Table of ionisation energy, electron affinity and band gap for films with (100) faces

The table lists the ionisation energy, electron affinity and band gap of 13 films with (100) faces, calculated with PBEsol in VASP.

```
crystal           crystal structure                    film  ionisation energy (eV)  electron affinity (eV)  band gap (eV)
AlIn4As3P2(100)               I-4m2                   6.3 Å                   5.053                    4.73            0.3
Sc3AlN4(100)                 I4/mmm                   8.8 Å                   3.638                    3.24            0.4
CsRbO2(100)                    Imm2                   6.3 Å                   1.976                    1.26            0.7
Ag3AsS4(100)                 Pmn2_1                  11.6 Å                   5.625                    4.70            0.9
GaCu2BS4(100)                   I-4                  10.2 Å                   5.504                    4.55            1.0
Pb3Se2S(100)                   Immm                   8.5 Å                   4.632                    3.56            1.1
La3Ga3Se2O7(100)                  –  8 Å, Se at the surface                   5.882                    4.76            1.1
Si2Sn(100)                 I4_1/amd         4.1 Å, H-capped                   4.711                    3.48            1.2
Al2InAs2P(100)                I-4m2                   4.1 Å                   5.301                    3.77            1.5
MgCdSe2(100)                 Pmn2_1                   8.5 Å                   6.039                    4.04            2.0
SrLaGaO4(100)                  I4mm                   7.7 Å                   4.628                    1.81            2.8
HfTiO4(100)                    C2/m                  18.1 Å                   7.150                    3.76            3.4
TaAlO4(100)                    C2/m                  17.4 Å                   7.620                    3.92            3.7
```

As a tendency, the ionisation energy is higher in those crystals whose electron affinity is larger. AlIn4As3P2(100) and HfTiO4(100) go against this tendency: AlIn4As3P2(100) has the larger electron affinity of the two (4.73 eV against 3.76 eV), yet its ionisation energy, 5.053 eV, is lower than that of HfTiO4(100), 7.150 eV. With 4.76 eV, La3Ga3Se2O7(100) has the largest electron affinity of all, while the electron affinity of CsRbO2(100), 1.26 eV, is the smallest in the table. The 3 crystals that contain arsenic have a mean electron affinity of 4.40 eV, the others one of 3.44 eV.